## Computed mean nearest-neighbour distance, effective hole mass and band gap for selected crystals that contain magnesium

For this exercise, the mean nearest-neighbour distance, effective hole mass and band gap of 17 crystals that contain magnesium were calculated with r2SCAN, using the unnamed code, and collected in the table below. The calculations said nothing about whether every one of these crystals can be synthesised. Some are known only as predictions.

| crystal | structure | mean nearest-neighbour distance (Å) | hole mass (mₑ) | band gap (eV) |
|---|---|---|---|---|
| Mg2Nb2O7 | C2/m | 1.89 | 1.53 | 3.903 |
| MgGeN2 | Pna2_1 | 1.91 | 0.60 | 3.348 |
| Mg2TiSnO6 | R3 | 1.97 | 1.68 | 3.725 |
| MgAu2SiSe3S | Cm | 2.31 | 0.50 | 0.679 |
| LiMg2InS4 | I-42m | 2.45 | 0.69 | 3.286 |
| Mg2GeSnAs3P | P1 | 2.45 | 0.24 | 1.313 |
| MgAl4As4Se | R3m | 2.46 | 0.36 | 1.728 |
| Mg2Zn3TeSe4 | R3m | 2.50 | 0.47 | 1.126 |
| Mg3P2 | Ia-3 | 2.54 | 0.52 | 1.970 |
| Mg3Be2CdTe6 | Cm | 2.60 | 0.46 | 2.710 |
| MgCdHgSe3 | P3m1 | 2.62 | 0.20 | 0.657 |
| MgSiSb2 | I-42d | 2.65 | 0.20 | 1.190 |
| MgZn5Te6 | Pmm2 | 2.66 | 0.26 | 1.899 |
| Mg3ZnCd2Te6 | P31m | 2.74 | 0.34 | 1.852 |
| Mg2ZnCd2HgTe6 | C2 | 2.75 | 0.27 | 1.363 |
| Mg3Te2Se | Immm | 2.84 | 0.51 | 1.053 |
| MgPb2TeSe2 | Immm | 2.96 | 0.20 | 0.552 |

In this set, the mean nearest-neighbour distance ranged from 1.89 Å for Mg2Nb2O7 to 2.96 Å for MgPb2TeSe2. The table showed a tendency for the mean nearest-neighbour distance to be smaller in crystals whose effective hole mass was larger. For Mg3Te2Se compared with Mg2GeSnAs3P, the tendency was reversed. The effective hole mass was 0.51 mₑ against 0.24 mₑ, while the mean nearest-neighbour distance was 2.84 Å against 2.45 Å, so Mg3Te2Se had the larger effective hole mass and still the larger mean nearest-neighbour distance. Another departure appeared when Mg2ZnCd2HgTe6 was compared with MgCdHgSe3. Although Mg2ZnCd2HgTe6 had a larger effective hole mass (0.27 mₑ versus 0.20 mₑ), the mean nearest-neighbour distance we obtained for it, 2.75 Å, was larger than that of MgCdHgSe3, which was 2.62 Å.